# Product of resistivity and mean free path, density and Drude plasma energy of crystals of the CsCl type

For each of 8 crystals of the CsCl type, the following table gives the product of resistivity and mean free path, density and Drude plasma energy as calculated with LAK in VASP 6.6.1.

| crystal | resistivity × mean free path (×10⁻¹⁶ Ω m²) | density (g/cm³) | Drude plasma energy (eV) |
|---|---|---|---|
| TiFe | 27.9 | 6.5 | 3.16 |
| AlCo | 23.0 | 6.2 | 3.41 |
| RuSi | 16.6 | 8.5 | 5.95 |
| OsSi | 16.3 | 14.2 | 6.11 |
| VRe | 13.0 | 13.9 | 4.68 |
| AlCu | 10.2 | 5.7 | 7.08 |
| VMo | 6.5 | 8.2 | 7.42 |
| VW | 5.8 | 13.1 | 7.45 |

Within this set, the product of resistivity and mean free path does not follow the density in any obvious way. The 3 crystals that contain vanadium have a mean density of 11.7 g/cm³, compared with 8.2 g/cm³ for the rest. Across the table, the density ranges from 5.7 g/cm³ for AlCu to 14.2 g/cm³ for OsSi.